Elastic constant C33 and Young's modulus across a set of crystals that contain selenium

For 8 crystals that contain selenium we list here the elastic constant C33 and Young's modulus, which were obtained from calculations with PBE+D3(BJ), carried out in VASP 6.6.1.

| crystal | C33 (GPa) | Young's modulus (GPa) |
|---|---|---|
| GaInTeSe (P-6m2) | 37.54 | 39.5 |
| In2SeS (R3m) | 34.88 | 39.6 |
| Al2SeS (P3m1) | 36.42 | 49.5 |
| Ga2SeS (P6_3mc) | 38.33 | 50.2 |
| NbTeSe (P6_3mc) | 75.35 | 58.7 |
| Bi2Te2Se (R3m) | 50.47 | 59.8 |
| Hf2Se3S (P3m1) | 45.51 | 66.0 |
| WSeS (P-6m2) | 67.95 | 113.7 |

A tendency can be seen between the two properties, in that a higher Young's modulus usually comes with a higher elastic constant C33. The tendency does not hold everywhere. Compared with NbTeSe, Hf2Se3S has the higher Young's modulus (66.0 GPa against 58.7 GPa) but an elastic constant C33 that is lower, 45.51 GPa against 75.35 GPa. A similar Young's modulus does not imply a similar elastic constant C33, as NbTeSe and Bi2Te2Se show: their Young's moduli of 58.7 GPa and 59.8 GPa nearly coincide, while their elastic constants C33 are 75.35 GPa and 50.47 GPa.